**Volume per atom, effective hole mass and effective electron mass of crystals of three elements**

Listed: 8 crystals of three elements, with their volume per atom, effective hole mass and effective electron mass from PBE calculations in VASP.

\begin{tabular}{lrrr}
\hline
crystal & volume per atom (Å³) & hole mass (mₑ) & electron mass (mₑ) \\
\hline
ZnCd4Se5 (R3m) & 28.5 & 0.16 & 0.1 \\
ZnGa2Se4 (I-42m) & 24.9 & 0.28 & 0.1 \\
NaGaSe2 (I4/mcm) & 23.8 & 0.64 & 0.3 \\
Li4AgBr5 (R-3m) & 21.8 & 1.46 & 0.4 \\
ScB3N4 (P-43m) & 7.9 & 1.68 & 0.5 \\
KYS2 (R-3m) & 26.2 & 0.58 & 0.6 \\
TaGaO4 (Pmc2\_1) & 12.7 & 2.47 & 0.8 \\
PbTiO3 (I4/m) & 15.3 & 1.22 & 1.1 \\
\hline
\end{tabular}

In most cases, the crystal with the larger effective hole mass has the smaller volume per atom. Li4AgBr5 and PbTiO3 go against this. Li4AgBr5 has the larger effective hole mass (1.46 mₑ against 1.22 mₑ), yet its volume per atom is larger: 21.8 Å³ against 15.3 Å³.

Of the crystals, 3 contain selenium. Their mean volume per atom is 25.7 Å³, against 16.8 Å³ for the others. Range of the volume per atom: from 7.9 Å³ for ScB3N4 to 28.5 Å³ for ZnCd4Se5.